We calculated the effective electron mass and effective hole mass of 11 crystals of space group P-4m2 with r2SCAN in GPAW and give the results in the table. All structures used here come from an earlier relaxation with PBEsol. The mean atomic mass needs no calculation of the crystal. It is fixed by the chemical formula.

```
crystal    mean atomic mass (u)  electron mass (mₑ)  hole mass (mₑ)
In2AsP                     83.9               0.041           0.101
GaAlSb2                    85.1               0.079           0.140
NaLiHgTe2                  97.1               0.118           0.301
GaBP2                      35.6               0.255           0.243
Si5Sn3                     62.1               0.282           0.145
ScInN2                     46.9               0.283           1.094
Al2AsP                     40.0               0.295           0.312
ScAlGa2N4                  33.4               0.308           0.897
ZrSnC2                     58.5               0.316           0.542
ZnBeS2                     34.6               0.405           0.457
TiSiC2                     25.0               0.469           0.738
```

The mean atomic mass and the effective electron mass tend to run against each other. A higher mean atomic mass usually comes with a smaller effective electron mass. ZrSnC2 and GaBP2 go the other way. Although the mean atomic mass of ZrSnC2 is higher (58.5 u versus 35.6 u), its effective electron mass of 0.316 mₑ is larger than the 0.255 mₑ found for GaBP2.